The table lists the lattice parameter c, mean nearest-neighbour distance and density of 11 crystals with the hcp structure, calculated with MS2 in GPAW.

```
crystal  c (Å)  mean nearest-neighbour distance (Å)  density (g/cm³)
Pt       4.705                                2.716            21.56
Ta       5.083                                2.866            16.62
Ru       4.249                                2.633            12.56
Ag       4.735                                2.859            10.68
Mo       4.881                                2.733            10.10
Fe       3.853                                2.385             9.36
Cu       4.128                                2.519             9.30
Cd       5.602                                2.936             8.93
Nb       5.192                                2.852             8.44
Zr       5.146                                3.176             6.53
Ti       4.635                                2.869             4.62
```

Where the mean nearest-neighbour distance is larger, the lattice parameter c is usually larger too. Against this tendency, Ti combines a larger mean nearest-neighbour distance than Mo (2.869 Å against 2.733 Å) with a lattice parameter c that is smaller (4.635 Å against 4.881 Å). Likewise, Ta has a larger mean nearest-neighbour distance than Nb, with 2.866 Å against 2.852 Å, and yet the lattice parameter c of Ta, at 5.083 Å, is smaller than the value of 5.192 Å for Nb. Of all entries, Cd has the largest lattice parameter c, 5.602 Å, and Fe the smallest, 3.853 Å.